## Calculated formation energy, minimum optical phonon frequency and maximum zone-centre phonon frequency without LO shift of crystals of space group P3m1 that contain carbon

Below are 9 crystals of space group P3m1 that contain carbon with their formation energy, minimum optical phonon frequency and maximum zone-centre phonon frequency without LO shift. All values were calculated with MACE-MPA-0 in MACE.

| crystal | formation energy (eV/atom) | min. optical phonon at Γ (cm⁻¹) | max. phonon at Γ, no LO shift (cm⁻¹) |
|---|---|---|---|
| Si3Sn4C9 | 0.9024 | −78.9 | 1081 |
| NbSiSnC | 0.4058 | −47.6 | 738 |
| TiSi2SnC2 | 0.3728 | −82.0 | 753 |
| HfSi2SnC2 | 0.3581 | −70.5 | 742 |
| NbGeC2 | 0.2163 | 25.8 | 678 |
| ZrSi5SnC5 | 0.0970 | 36.7 | 794 |
| TiNb2GeC4 | 0.0698 | 71.8 | 551 |
| Nb3Al3C4 | 0.0465 | −86.0 | 620 |
| Hf3Ta3C4 | −0.6042 | −48.9 | 598 |

The formation energy is highest for Si3Sn4C9, at 0.9024 eV/atom, and lowest for Hf3Ta3C4, at −0.6042 eV/atom. If you compare two crystals, the one with the higher maximum zone-centre phonon frequency without LO shift usually has the higher formation energy as well.

There are exceptions, such as ZrSi5SnC5 compared with NbSiSnC. The maximum zone-centre phonon frequency without LO shift is higher for ZrSi5SnC5, at 794 cm⁻¹ rather than 738 cm⁻¹, and yet the formation energy is lower, at 0.0970 eV/atom rather than 0.4058 eV/atom. The mean formation energy is 0.4272 eV/atom for the 5 crystals that contain silicon and −0.0679 eV/atom for all the others. The negative entries in the phonon table are imaginary frequencies written as negative numbers. Wherever one appears, the structure isn't stable in this form.